Transverse speed of sound and longitudinal speed of sound for a set of crystals of four elements

UPET calculations with PET-OMAD-S gave the transverse speed of sound and longitudinal speed of sound of the 12 crystals of four elements in the table.

```
crystal,transverse speed of sound (km/s),longitudinal speed of sound (km/s)
Mg2Be4PN3 (Cm),5.475,9.34
TaNb4CN4 (Amm2),4.365,7.50
Zr3Hf2VN6 (P3m1),3.738,6.67
Ta3NbSiC3 (Immm),3.213,5.89
TiMoSiGe (P-6m2),3.069,5.87
Ti3Ta3Si2B (P31m),3.345,5.77
Al3Ga3Sb5P (P3m1),2.405,4.34
Sr4H4BrCl3 (I4mm),2.502,4.33
GeSnSeS (R3m),2.167,3.81
BaSrCa2Sn2 (Pmn2_1),2.032,3.48
Cd3SnTe2Se2 (C2/m),1.839,3.47
MgPb4Te2Se3 (R3m),1.714,3.15
```

Sorting by longitudinal speed of sound roughly sorts by transverse speed of sound as well, with higher transverse speeds of sound mostly among crystals of higher longitudinal speed of sound. Not every pair fits. Although the longitudinal speed of sound of Ta3NbSiC3 is higher than that of Ti3Ta3Si2B (5.89 km/s, 5.77 km/s), its transverse speed of sound, 3.213 km/s, is lower than the 3.345 km/s of Ti3Ta3Si2B. Averaged over the 3 crystals that contain nitrogen, the transverse speed of sound is 4.526 km/s, against 2.476 km/s for the rest. Mg2Be4PN3 has the highest transverse speed of sound in the table (5.475 km/s), and MgPb4Te2Se3 has the lowest transverse speed of sound (1.714 km/s).